This table collects calculated maximum gap near the Fermi level, outward shift of the neighbours and maximum shift of a host atom for 18 phosphorus vacancies in crystals that contain phosphorus. The method throughout is PBE, and the program is VASP 6.6.1.

```
crystal,crystal structure,defect,max. gap near the Fermi level (eV),mean outward shift of neighbours (Å),max. shift of a host atom (Å)
AsPTe3,–,"P vacancy, sheet, cell of 29 atoms",0.4,0.06,0.472
MgSnP2,I-42d,"P vacancy, cell of 31 atoms",0.7,0.03,0.356
Mg2ZnAsP,P3m1,"P vacancy, cell of 29 atoms",0.6,-0.01,0.315
Li2ZnCdP2,R3m,"P vacancy (next to 3 Cd, 4 Li and 1 Zn), cell of 23 atoms",0.4,-0.03,0.290
In2AsP,R3m,"P vacancy, +3% biaxial strain in the (0001) plane, cell of 27 atoms",0.6,-0.04,0.702
Al3Ga2InP6,P31m,"P vacancy (next to 3 Al and 1 Ga), cell of 35 atoms",0.9,-0.12,0.364
Al4AsP3,Amm2,"P vacancy (site 1 of 2), cell of 31 atoms",0.7,-0.14,0.628
AlGaIn2P4,R3m,"P vacancy (next to 1 Ga and 3 In), cell of 31 atoms",0.3,-0.14,0.263
AlGa4P5,Cm,"P vacancy (site 4 of 5), cell of 29 atoms",0.9,-0.15,0.431
AlP,zinc blende,"P vacancy, cell of 31 atoms",1.5,-0.16,0.163
Al4InAs2P3,R3m,"P vacancy (next to 3 Al and 1 In), cell of 29 atoms",0.2,-0.17,0.752
Al2AsP,R3m,"P vacancy, cell of 27 atoms",0.9,-0.17,0.561
GaIn3P4,P-4m2,"P vacancy (next to 4 In), +1.6% biaxial strain in the (001) plane, cell of 31 atoms",0.6,-0.19,0.201
Ga2AsP,P3m1,"P vacancy, cell of 35 atoms",0.3,-0.19,0.628
Al7As3P4,R3m,"P vacancy (site 2 of 4), cell of 41 atoms",0.6,-0.21,0.491
Al4GaP5,I-4,"P vacancy (next to 4 Al), cell of 29 atoms",0.9,-0.22,0.272
GaInP2,P3m1,"P vacancy (site 6 of 6), cell of 35 atoms",0.6,-0.29,0.376
LiPSe2,Cc,"P vacancy, +2.4% biaxial strain in the (100) plane, cell of 31 atoms",0.4,-0.42,1.765
```

No clear connection between the maximum shift of a host atom and the outward shift of the neighbours can be seen in these data. Among these crystals the outward shift of the neighbours is largest for the P vacancy in AsPTe3 and smallest for the P vacancy in LiPSe2, with values of 0.06 Å and −0.42 Å.